## Minimum optical phonon frequency and lattice parameter a computed for crystals of the WC type

What follows are calculated minimum optical phonon frequency and lattice parameter a for 8 crystals of the WC type. I did the calculations in UPET 0.3.1 at the PET-OMat-S level.

```
crystal,min. optical phonon at Γ (cm⁻¹),a (Å)
InPd,113.14,3.22
PtMo,142.55,2.82
YTe,150.11,4.11
NiMo,155.31,2.70
AlPt,191.63,2.99
AlRh,218.62,2.90
TiSe,264.33,3.42
NbP,341.14,3.35
```

The lattice parameter a ranges from 2.70 Å for NiMo up to 4.11 Å for YTe. In this table, lattice parameter a does not follow minimum optical phonon frequency in any consistent direction.